**Values of net spin moment per atom and density of states near the Fermi level in crystals that contain boron**

This entry gives the calculated net spin moment per atom and density of states near the Fermi level for 14 crystals that contain boron, obtained with r2SCAN in VASP. The calculations use crystal structures relaxed beforehand with another method, PBE. The calculations do not produce the mean atomic mass. The formula alone determines it.

| crystal | structure | net moment per atom (μB) | mean atomic mass (u) | DOS within 0.2 eV of the Fermi level (states/eV per atom) |
|---|---|---|---|---|
| CdFe4PbB4 | Cmmm | 0.685 | 58.6 | 0.613 |
| CrFeBAs | Pmn2_1 | 0.878 | 48.4 | 0.534 |
| FePdB2 | Amm2 | 0.458 | 46.0 | 0.384 |
| YFe2B2 | I4/mmm | 0.384 | 44.4 | 0.492 |
| TiCrMo2B4 | Amm2 | 0.229 | 41.9 | 0.410 |
| ZnFe2B2 | Cmmm | 0.583 | 39.7 | 0.560 |
| Fe2MoB4 | Immm | 0.307 | 35.8 | 0.422 |
| CoNiB2 | P4/mmm | 0.208 | 34.8 | 0.332 |
| FeCoB2 | Pmc2_1 | 0.301 | 34.1 | 0.371 |
| FeNiB2 | Amm2 | 0.374 | 34.0 | 0.279 |
| MnFe3B4 | Pm | 0.998 | 33.2 | 0.528 |
| TiMn2B6 | R-3m | 0.628 | 24.7 | 0.297 |
| MnBO3 | R-3c | 0.800 | 22.7 | 0.228 |
| Mg2MnB6 | C2/m | 0.370 | 18.7 | 0.204 |

As a rule, the mean atomic mass is higher where the density of states near the Fermi level is higher, with some exceptions. One exception involves MnFe3B4 and FePdB2. The density of states near the Fermi level of MnFe3B4 (0.528 states/eV per atom) exceeds that of FePdB2 (0.384 states/eV per atom), while its mean atomic mass (33.2 u) is lower than that of FePdB2 (46.0 u).